**Calculated gap between filled and empty levels and maximum atomic spin moment of point defects in crystals that contain oxygen**

For 16 point defects in crystals that contain oxygen we tabulate the gap between filled and empty levels and maximum atomic spin moment. These are computed results, obtained with HSE06 using the unnamed code. Before these calculations, the structures were relaxed using r2SCAN, which is not the method used for the values here.

| crystal | crystal structure | defect | gap between filled and empty levels (eV) | max. spin moment of an atom (μB) |
|---|---|---|---|---|
| SnO2 | rutile | 6.25% As | 0.91 | 0.454 |
| VS2O8 | R3 | F-doped, cell of 33 atoms | 1.70 | 1.517 |
| Sc2AlGaO6 | R3 | Al vacancy, cell of 39 atoms | 1.61 | 0.532 |
| ScHfTaO6 | P4_2nm | Sc vacancy, cell of 35 atoms | 0.00 | 0.520 |
| CsIO3 | R3m | I interstitial, cell of 36 atoms | 2.15 | 0.354 |
| Ni2SiO4 | spinel | S-doped, cell of 28 atoms | 3.12 | 1.756 |
| TaInO4 | P2/c | 12.5% Zn | 0.25 | 0.193 |
| Ta2O5 | Cmmm | N-doped, cell of 28 atoms | 2.75 | 0.605 |
| Hf2TiVO8 | Cm | V-on-Hf antisite (site 2 of 2), cell of 36 atoms | 2.78 | 0.788 |
| CaGa2O4 | spinel | Na-doped, cell of 28 atoms | 0.00 | 0.246 |
| GeO2 | Pbcn | V-doped, cell of 24 atoms | 2.82 | 0.852 |
| ThHf2O6 | P-31m | 2.78% N | 2.85 | 0.662 |
| Sn2O3 | – | Bi-doped, sheet, cell of 30 atoms | 0.43 | 0.112 |
| LuVO4 | I4_1/a | Sn-doped, cell of 24 atoms | 0.05 | 0.272 |
| BiVO4 | I4_1/amd | 12.5% W | 2.10 | 0.770 |
| Mg2ZnCd3O6 | Cm | Ag-doped, cell of 24 atoms | 0.80 | 0.353 |

Of the crystals listed, S-doped Ni2SiO4 has the largest maximum atomic spin moment (1.756 μB) and Bi-doped Sn2O3 the smallest (0.112 μB). As a general trend, a crystal with a larger gap between filled and empty levels tends to have a larger maximum atomic spin moment too. The trend does not hold for ThHf2O6 with 2.78% N and F-doped VS2O8. Although the gap between filled and empty levels of ThHf2O6 with 2.78% N is larger (2.85 eV against 1.70 eV), its maximum atomic spin moment of 0.662 μB is smaller than the 1.517 μB of F-doped VS2O8.